The table lists the ionisation energy, band gap and electron affinity of 9 films with (001) faces, calculated with PBEsol in GPAW 26.7.0.

```
crystal         crystal structure                     film  ionisation energy (eV)  band gap (eV)  electron affinity (eV)
BaH2(001)                    Pnma                    7.8 Å                    3.68           2.53                   1.155
SiGe2(001)                   C2/c          6.5 Å, H-capped                    4.68           1.10                   3.585
Ta3N5(001)                   Cmcm                    5.1 Å                    5.21           0.73                   4.482
NbInO4(001)                  P2/c                    7.7 Å                    6.60           2.63                   3.970
TiO2(001)                       –    9 Å, O at the surface                    6.65           2.65                   4.000
Sc2TaNbO8(001)               Immm                    6.8 Å                    7.07           3.05                   4.024
Na3Li2Cl5(001)                  –  14 Å, Li at the surface                    7.16           4.89                   2.275
CaMoO4(001)                I4_1/a                   11.3 Å                    7.40           3.32                   4.081
MgTa2O6(001)             P4_2/mnm                   13.8 Å                    7.47           2.66                   4.816
```

The band gap ranges from 0.73 eV for Ta3N5(001) to 4.89 eV for Na3Li2Cl5(001). Ionisation energy and band gap tend to rise together: a higher ionisation energy mostly means a larger band gap.

Ta3N5(001) and BaH2(001) run against the tendency. Ta3N5(001) has the higher ionisation energy, 5.21 eV against 3.68 eV, yet the smaller band gap, 0.73 eV against 2.53 eV. For Sc2TaNbO8(001) the ionisation energy is 7.07 eV and the band gap is 3.05 eV. For Na3Li2Cl5(001) they are 7.16 eV and 4.89 eV, so only the band gap differs clearly.